# Computed substitution energy, density of states near the Fermi level and distance to the site's neighbours for phosphorus-doped crystals

The table lists the calculated substitution energy, density of states near the Fermi level and distance to the site's neighbours of 13 phosphorus-doped crystals, obtained with rVV10 in the unnamed plane-wave code.

```
crystal    crystal structure                     defect  substitution energy (eV)  DOS within 0.4 eV of the Fermi level (states/eV per atom)  mean distance to neighbours (Å)
Ta2W2TeS7               P3m1  P-doped, cell of 36 atoms                       2.1                                                       0.38                           2.4790
TaS2                     R3m  P-doped, cell of 24 atoms                       1.9                                                       0.53                           2.4853
NbWSeS3                   Cm  P-doped, cell of 24 atoms                       1.3                                                       0.52                           2.4705
In3Se4                  R-3m  P-doped, cell of 28 atoms                       1.2                                                       0.17                           2.5601
VSe2               CdI2 type  P-doped, cell of 27 atoms                       0.9                                                       0.68                           2.3633
AuSe                    C2/m  P-doped, cell of 24 atoms                       0.7                                                       0.27                           2.4097
TaSe2               P6_3/mmc  P-doped, cell of 36 atoms                       0.6                                                       0.57                           2.4737
Bi3Se4                  R-3m  P-doped, cell of 28 atoms                       0.5                                                       0.36                           3.0269
ZrMo3Te8                  Pm  P-doped, cell of 24 atoms                       0.4                                                       0.59                           2.5038
VMo3Te8                   Pm  P-doped, cell of 24 atoms                       0.3                                                       0.48                           2.3956
Ti2Te2C               I4/mmm  P-doped, cell of 25 atoms                       0.2                                                       0.64                           2.4854
PdSe2                   Pa-3  P-doped, cell of 24 atoms                      −0.1                                                       0.57                           2.4450
W2N3                P6_3/mmc  P-doped, cell of 40 atoms                      −0.2                                                       0.37                           2.4884
```

- The substitution energy is highest for P-doped Ta2W2TeS7 (2.1 eV) and lowest for P-doped W2N3 (−0.2 eV).
- For these crystals, substitution energy and density of states near the Fermi level are not clearly related.
- Crystals that contain sulfur (3 in the table) average 1.8 eV in substitution energy, the others 0.5 eV.